**Band gap and effective electron mass for crystals of two elements**

Calculations with r2SCAN+D3(BJ) in VASP 6.6.1 provided the band gap and effective electron mass for the 11 crystals of two elements in the following table. No calculation is needed for the mean atomic mass, which is determined by the formula.

```
crystal  structure  band gap (eV)  electron mass (mₑ)  mean atomic mass (u)
HS        P4_12_12          3.879                 1.3                  16.5
SiO2        P6_222          6.315                 0.5                  20.0
SF6          Im-3m          7.042                 1.0                  20.9
Sb2O3        Fd-3m          3.399                 0.6                  58.3
GaSe        P6_3mc          1.432                 0.1                  74.3
GaSe         P-6m2          1.456                 0.1                  74.3
AuCl3       P2_1/c          1.392                 2.0                  75.8
CuI         P4/nmm          2.072                 0.2                  95.2
WSe3        P4/ncc          0.598                 0.4                 105.2
As2Te3        Pnma          0.328                 0.2                 106.5
HgBr        I4/mmm          2.186                 0.4                 140.2
```

On the whole, the mean atomic mass runs against the band gap, with a larger band gap usually accompanied by a lower mean atomic mass. For HgBr and AuCl3, the tendency is reversed. Although HgBr has the larger band gap (2.186 eV against 1.392 eV), its mean atomic mass of 140.2 u is higher than that of AuCl3, 75.8 u. Averaged over the 3 crystals that contain selenium, the band gap is 1.162 eV, compared with 3.327 eV for the rest. For band gap, the extremes are SF6 with 7.042 eV and As2Te3 with 0.328 eV.